**The density of states near the Fermi level, Fermi velocity and mean nearest-neighbour distance of crystals of space group Immm**

This table holds calculated density of states near the Fermi level, Fermi velocity and mean nearest-neighbour distance for 16 crystals of space group Immm. The method was PBEsol, run in VASP.

| crystal | DOS within 0.2 eV of the Fermi level (states/eV per atom) | mean Fermi velocity (×10⁵ m/s) | mean nearest-neighbour distance (Å) |
|---|---|---|---|
| InBi | 0.441 | 11.5 | 3.10 |
| InSb | 0.396 | 12.4 | 3.01 |
| Al2Cd | 0.406 | 12.6 | 2.88 |
| GaSb | 0.389 | 12.2 | 2.83 |
| W2Mo | 0.805 | 6.3 | 2.64 |
| TiSi2 | 0.458 | 5.9 | 2.62 |
| NiRh2 | 1.660 | 2.8 | 2.57 |
| Cu2Ag | 0.275 | 10.7 | 2.56 |
| Al2Ni | 0.271 | 7.6 | 2.53 |
| GaBSbAs | 0.413 | 9.4 | 2.52 |
| AlRu3 | 0.904 | 3.2 | 2.51 |
| VCu2 | 0.760 | 2.6 | 2.44 |
| CrNi2 | 0.942 | 2.8 | 2.44 |
| AlCoCu2 | 0.676 | 3.4 | 2.43 |
| Fe3Co | 0.615 | 3.9 | 2.42 |
| Mn2FeCo | 1.362 | 2.3 | 2.40 |

Where the Fermi velocity is higher, the density of states near the Fermi level is mostly lower. Al2Cd and Al2Ni break the tendency. With 12.6 ×10⁵ m/s, the Fermi velocity of Al2Cd is higher than the 7.6 ×10⁵ m/s of Al2Ni. Its density of states near the Fermi level, 0.406 states/eV per atom, is higher than the 0.271 states/eV per atom of Al2Ni. Another counterexample is InSb compared with Cu2Ag. InSb has the higher Fermi velocity (12.4 ×10⁵ m/s vs. 10.7 ×10⁵ m/s). Its density of states near the Fermi level is higher (0.396 states/eV per atom vs. 0.275 states/eV per atom). Of the crystals listed, 3 contain nickel. Their density of states near the Fermi level averages 0.958 states/eV per atom, against 0.608 states/eV per atom for the others. The density of states near the Fermi level ranges from 0.271 states/eV per atom for Al2Ni to 1.660 states/eV per atom for NiRh2.